This table presents the electron affinity, surface energy, ionisation energy and band gap of 6 films that contain tellurium. The values were computed with PBEsol+D3 using SIESTA.

\begin{tabular}{lrrrrrr}
\hline
crystal & crystal structure & film & electron affinity (eV) & surface energy (J/m²) & ionisation energy (eV) & band gap (eV) \\
\hline
Hg5TeSe4(100) & I-4m2 & 6.6 Å & 4.282 & 0.418 & 5.159 & 0.88 \\
ZnHg2Te3(010) & Imm2 & 13.8 Å & 4.177 & 0.346 & 5.078 & 0.90 \\
CdTe(110) & zinc blende & 18.4 Å & 4.054 & 0.421 & 5.300 & 1.25 \\
HgTe(10-10) & wurtzite & 8.0 Å & 3.881 & 0.346 & 5.022 & 1.14 \\
HgCdTe2(100) & Pmn2\_1 & 9.2 Å & 3.652 & 0.361 & 5.183 & 1.53 \\
Zn3Te2Se(11-20) & P3m1 & 4.3 Å & 2.867 & 0.459 & 5.541 & 2.67 \\
\hline
\end{tabular}

As a rule, those crystals whose surface energy is higher also have an ionisation energy that is higher. An exception is Hg5TeSe4(100) compared with HgCdTe2(100). Its surface energy is higher: 0.418 J/m² versus 0.361 J/m². Its ionisation energy is lower: 5.159 eV versus 5.183 eV. The ionisation energy is highest for Zn3Te2Se(11-20), with 5.541 eV, and lowest for HgTe(10-10), with 5.022 eV.